### Poisson's ratio, Young's modulus and formation energy of crystals that contain oxygen

In this section we look at 12 crystals that contain oxygen, whose Poisson's ratio, Young's modulus and formation energy were calculated with r2SCAN in the unnamed plane-wave code and are given in the table below.

| crystal | Poisson's ratio | Young's modulus (GPa) | formation energy (eV/atom) |
|---|---|---|---|
| SiO2 (rutile) | 0.2065 | 546.6 | -2.879 |
| ZrTiPb2O6 (P4mm) | 0.3113 | 121.9 | -2.629 |
| Si3GeO8 (P2/m) | 0.2212 | 494.7 | -2.594 |
| PbTiO3 (cubic perovskite) | 0.2729 | 262.7 | -2.520 |
| SrCaSn2O6 (P4/mmm) | 0.2591 | 244.6 | -2.388 |
| Hf2CO (P-3m1) | 0.2573 | 320.1 | -1.866 |
| SiGePb2O8 (Cmm2) | 0.3035 | 226.3 | -1.529 |
| InCuO2 (P6_3/mmc) | 0.3712 | 108.6 | -1.328 |
| Ba3O (P6_3/mcm) | 0.3152 | 16.1 | -1.286 |
| RuPbO3 (cubic perovskite) | 0.3039 | 220.0 | -1.103 |
| Li3Ag5O4 (C2/m) | 0.4039 | 30.4 | -0.782 |
| Cu4SO (P-43m) | 0.4870 | 7.5 | -0.320 |

The formation energy is highest for Cu4SO, where it reaches -0.320 eV/atom, and lowest for SiO2, where it comes to -2.879 eV/atom. We can see a general tendency here: where the Poisson's ratio is higher, the formation energy is mostly higher as well. The tendency does not hold for ZrTiPb2O6 and Hf2CO. With a higher Poisson's ratio (0.3113 against 0.2573), ZrTiPb2O6 still has a lower formation energy (-2.629 eV/atom against -1.866 eV/atom). We see the same kind of departure in InCuO2 and RuPbO3. Of the two, InCuO2 has the higher Poisson's ratio, with 0.3712 against 0.3039 for RuPbO3, and yet the formation energy of InCuO2, -1.328 eV/atom, is lower than that of RuPbO3, -1.103 eV/atom. A similar Poisson's ratio does not guarantee a similar formation energy. For ZrTiPb2O6 and Ba3O the Poisson's ratio is 0.3113 and 0.3152, but the formation energy is -2.629 eV/atom and -1.286 eV/atom.